# Calculated Debye temperature and shear modulus of crystals of space group P6_3/mmc

Calculated values of Debye temperature and shear modulus are reported here for 10 crystals of space group P6_3/mmc. All calculations used PBEsol as implemented in Quantum ESPRESSO.

| crystal | elastic Debye temperature (K) | shear modulus (GPa) |
|---|---|---|
| CsNa2 | 106.2 | 3 |
| K3Bi | 134.5 | 6 |
| Na3Sb | 231.6 | 13 |
| SrIF | 239.0 | 23 |
| Pt | 239.4 | 66 |
| BaLiP | 317.8 | 31 |
| SrHCl | 332.9 | 26 |
| Cu | 378.9 | 60 |
| ZrAs | 390.1 | 71 |
| YScO3 | 562.3 | 73 |

The data show a tendency for shear modulus to increase with Debye temperature: entries with a higher Debye temperature mostly have a higher shear modulus. SrHCl and Pt do not follow this tendency. SrHCl has the higher Debye temperature (332.9 K against 239.4 K), but its shear modulus is lower (26 GPa against 66 GPa).